Using PET-OMAD-S+D3(BJ) in UPET, we computed the density and volume per atom of 12 crystals of space group R-3m. The table summarizes what came out. Note for newcomers: the mean atomic mass column comes from the chemical formula, not from the calculations.

```
crystal    density (g/cm³)  mean atomic mass (u)  volume per atom (Å³)
YInN2                  7.4                    58                  13.0
Sb2Te3                 7.0                   125                  29.6
ScInN2                 6.7                    47                  11.6
Sb2Se3                 6.4                    96                  24.8
Sc3In2N5               6.3                    43                  11.4
YSc2InN4               6.1                    44                  12.0
ScAl2GaN4              5.1                    28                   9.1
ScAl6InN8              5.0                    27                   9.0
YScAl2N4               5.0                    30                  10.2
Sc6GaN7                4.9                    31                  10.6
Sc5Al2N7               4.4                    27                  10.1
B6P                    2.7                    14                   8.5
```

- In most rows, a higher mean atomic mass is paired with a larger volume per atom. Treat this as a tendency, not a rule.
- ScInN2 and YSc2InN4 go against this tendency. The mean atomic mass of ScInN2 (47 u) is higher than that of YSc2InN4 (44 u), yet its volume per atom (11.6 Å³) is smaller than the volume per atom of YSc2InN4 (12.0 Å³).
- Splitting the table by whether the crystals contain nitrogen gives a mean volume per atom of 10.8 Å³ for those 9 crystals and 21.0 Å³ for the rest.

These results do not establish that each crystal can be made. Some of them exist only as calculated structures.